This table contains volume per atom and density of 11 crystals of space group R-3 that contain oxygen, computed at the CHGNet 0.3.0 level with the chgnet package. The mean atomic mass was obtained from the formula, not from the calculations.

| crystal | volume per atom (Å³) | density (g/cm³) | mean atomic mass (u) |
|---|---|---|---|
| La2CdNiO6 | 12.92 | 7.006 | 54.49 |
| La2GaFeO6 | 12.33 | 6.723 | 49.94 |
| AgSbO3 | 14.36 | 6.419 | 55.53 |
| CoSnO3 | 11.74 | 6.383 | 45.13 |
| ZnGeO3 | 10.34 | 5.973 | 37.20 |
| MnSnO3 | 12.60 | 5.843 | 44.33 |
| TiNiO3 | 10.38 | 4.946 | 30.91 |
| Mn3SeO6 | 11.82 | 4.774 | 33.98 |
| MgGeO3 | 10.14 | 4.747 | 28.99 |
| NaSbO3 | 13.57 | 4.717 | 38.55 |
| Mg3TeO6 | 11.40 | 4.317 | 29.65 |

The volume per atom is largest for AgSbO3 and smallest for MgGeO3, with values of 14.36 Å³ and 10.14 Å³ respectively. Where the mean atomic mass is higher, the volume per atom is usually larger too. An exception is seen for La2GaFeO6 and NaSbO3: La2GaFeO6 has the higher mean atomic mass of the two (49.94 u against 38.55 u), yet its volume per atom is smaller (12.33 Å³ against 13.57 Å³).